## Films that contain titanium, calculated band gap, surface energy and electron affinity

Each row gives the band gap, surface energy and electron affinity of one of 7 films that contain titanium, as calculated with PBE in VASP.

| crystal | crystal structure | film | band gap (eV) | surface energy (J/m²) | electron affinity (eV) |
|---|---|---|---|---|---|
| Sc2TiSiO7(010) | Cm | 13.2 Å | 3.700 | 1.159 | 2.564 |
| ZrTiPb2O6(010) | Amm2 | 4.0 Å | 1.502 | 0.877 | 3.414 |
| HfTiO4(001) | P2_1/c | 5.2 Å | 2.925 | 0.992 | 3.774 |
| MgTiO3(11-20) | R-3 | 10.2 Å | 2.874 | 1.244 | 3.955 |
| TiWO5(100) | Pmn2_1 | 3.8 Å | 2.670 | 0.413 | 4.283 |
| HfTiS4(010) | Pc | 6.2 Å | 1.276 | 0.188 | 5.334 |
| TiO2(110) | rutile | 9.9 Å | 1.348 | 0.685 | 6.017 |

Surface energy and band gap tend to rise together in this table. Compare ZrTiPb2O6(010) with TiWO5(100): surface energy 0.877 J/m² against 0.413 J/m², band gap 1.502 eV against 2.670 eV. The surface energy of ZrTiPb2O6(010) is higher, yet its band gap is smaller. Band gap ranges from 1.276 eV for HfTiS4(010) to 3.700 eV for Sc2TiSiO7(010).